Results for crystals that contain iron: density of states near the Fermi level, Fermi velocity and degree of spin polarisation near the Fermi level

Listed below are the density of states near the Fermi level, Fermi velocity and degree of spin polarisation near the Fermi level of 16 crystals that contain iron. The numbers come from calculations with PBE as the method and SIESTA as the code. Structural relaxation was not part of these runs. It had been done before, with PBEsol. No calculation enters the mean atomic mass, which follows from the composition given by each formula.

\begin{tabular}{lrrrrr}
\hline
crystal & structure & DOS within 0.2 eV of the Fermi level (states/eV per atom) & mean atomic mass (u) & mean Fermi velocity (×10⁵ m/s) & degree of spin polarisation (\%) \\
\hline
Fe2Co & I4/mmm & 1.5 & 56.9 & 2.61 & 21.99 \\
Fe2NiRu & P4/mmm & 1.3 & 67.9 & 2.19 & 11.30 \\
MnFeNiPt & Pmmm & 1.2 & 91.1 & 2.94 & 17.19 \\
FeCoNi & Imm2 & 1.1 & 57.8 & 2.55 & 71.62 \\
FeCoNi & I4mm & 1.1 & 57.8 & 2.73 & 69.04 \\
FeNiPt2 & P-6m2 & 1.1 & 126.2 & 3.05 & 61.71 \\
FePt3 & Cu3Au type & 1.0 & 160.3 & 3.34 & 35.42 \\
Fe2CoPd & P3m1 & 1.0 & 69.3 & 2.46 & 69.75 \\
FeCo3 & Cu3Au type & 1.0 & 58.2 & 3.43 & 63.74 \\
FeNi & R-3m & 0.8 & 57.3 & 3.66 & 57.15 \\
FeCoCuPd & Pmmm & 0.8 & 71.2 & 3.05 & 66.40 \\
MnFeCo2 & Imm2 & 0.8 & 57.2 & 3.19 & 9.05 \\
FePt2 & I4/mmm & 0.7 & 148.7 & 5.47 & 30.81 \\
FeCo & Imma & 0.6 & 57.4 & 4.00 & 56.82 \\
Ti2MnFe & P4/mmm & 0.6 & 51.6 & 4.08 & 41.80 \\
CrFeTe2 & P-3m1 & 0.5 & 90.8 & 3.77 & 67.29 \\
\hline
\end{tabular}

Of all crystals in the table, FeCoNi (Imm2) has the highest degree of spin polarisation near the Fermi level, at 71.62 %, and MnFeCo2 the lowest, at 9.05 %. The density of states near the Fermi level and the degree of spin polarisation near the Fermi level show no clear relation in this table. For the 3 crystals that contain manganese, the degree of spin polarisation near the Fermi level averages 22.68 %. The others average 52.54 %.